Results for crystals that contain titanium: densities of states near the Fermi level

Calculated densities of states near the Fermi level for 10 crystals that contain titanium are given in the table. The calculations used PBEsol as implemented in GPAW. The crystal structures had been relaxed with PBE before these calculations. Unlike the other columns, the mean atomic mass is taken from the formula rather than from any calculation.

| crystal | DOS within 0.2 eV of the Fermi level (states/eV per atom) | mean atomic mass (u) |
|---|---|---|
| Hf2TiC3 (P-3m1) | 0.15 | 73 |
| TiAl3Ni2 (P-3m1) | 0.83 | 41 |
| ZrTiMn (Imma) | 0.94 | 65 |
| Ti2TaNbSi4 (Pmmm) | 0.54 | 60 |
| ScTiBi2O6 (R3) | 0.24 | 61 |
| TiNiRuSi2 (I-4m2) | 0.60 | 53 |
| TiAl3 (I4/mmm) | 0.35 | 32 |
| TiCrMo2B4 (Amm2) | 0.57 | 42 |
| TiMoN2 (P6_3/mmc) | 0.60 | 43 |
| HfTi2C3 (I4/mmm) | 0.15 | 52 |

The mean atomic mass and the density of states near the Fermi level vary largely independently of each other in these data. With mean atomic masses of 53 u and 52 u, TiNiRuSi2 and HfTi2C3 hardly differ in this respect, whereas their densities of states near the Fermi level of 0.60 states/eV per atom and 0.15 states/eV per atom do.